This table gathers calculated effective electron mass and band gap for 9 crystals of space group I-4 that contain oxygen. The calculations were done in VASP with mBJ. The crystal structures had been relaxed with PBEsol before these calculations. Unlike the other columns, the mean atomic mass is not calculated here but taken from the formula.

```
crystal     electron mass (mₑ)  mean atomic mass (u)  band gap (eV)
LiAuRe2O8                  1.3                  58.7           1.61
SrCaAu4O8                  3.5                  74.5           2.56
HfGe2SnO8                  0.4                  47.5           4.04
LaScNb2O8                  6.1                  41.5           4.23
LiLaTe2O8                  0.8                  44.1           4.30
HfSiGeSnO8                 0.5                  43.8           4.48
RbK2TaO8                   5.6                  39.4           5.45
BAsO4                      1.0                  25.0           6.75
BPO4                       0.7                  17.6          10.20
```

Crystals with a higher mean atomic mass mostly have a smaller band gap. Not every pair fits. SrCaAu4O8 has a mean atomic mass of 74.5 u and LiAuRe2O8 one of 58.7 u, so the mean atomic mass of SrCaAu4O8 is higher, but the band gap of SrCaAu4O8 is larger: 2.56 eV, compared with 1.61 eV for LiAuRe2O8. BPO4 has the largest band gap here, 10.20 eV, while LiAuRe2O8 has the smallest band gap, 1.61 eV.